# Calculated change in volume per atom, maximum atomic spin moment, distance to the site's neighbours and gap between filled and empty levels for point defects in crystals that contain oxygen

We consider 8 point defects in crystals that contain oxygen. Their change in volume per atom, maximum atomic spin moment, distance to the site's neighbours and gap between filled and empty levels were calculated with VASP at the r2SCAN level and are listed below.

| crystal | crystal structure | defect | change in volume (%) | max. spin moment of an atom (μB) | mean distance to neighbours (Å) | gap between filled and empty levels (eV) |
|---|---|---|---|---|---|---|
| LiAsO3 | R-3 | N-doped, cell of 40 atoms | 0.539 | 0.6 | 1.9525 | 2.2 |
| GeSn3O8 | Immm | P-doped, cell of 24 atoms | 6.271 | 0.4 | 2.3061 | 0.7 |
| SiGeO4 | Cm | 16.7% B | -4.420 | 0.4 | 1.4619 | 0.7 |
| Na4FeO4 | P-1 | 12.5% Mg | -2.017 | 3.9 | 2.0815 | 0.4 |
| SiCO4 | I4_1md | P-doped, cell of 24 atoms | 3.620 | 0.3 | 1.5918 | 0.2 |
| Mg2ZnCd3O6 | Cm | Ag-doped, cell of 24 atoms | -1.339 | 0.3 | 2.1840 | 0.0 |
| Ba2SrTi3O9 | Amm2 | Sc-doped, cell of 30 atoms | 1.723 | 0.1 | 2.0988 | 0.0 |
| CaMgC2O6 | R-3 | Ga-doped, cell of 40 atoms | 2.751 | 0.2 | 1.7585 | 0.0 |

A tendency can be seen in the table: a larger gap between filled and empty levels mostly comes with a larger maximum atomic spin moment. An exception is P-doped GeSn3O8. Its gap between filled and empty levels of 0.7 eV exceeds the 0.4 eV of Na4FeO4 with 12.5% Mg, but its maximum atomic spin moment, 0.4 μB, is smaller than that of Na4FeO4 with 12.5% Mg, 3.9 μB.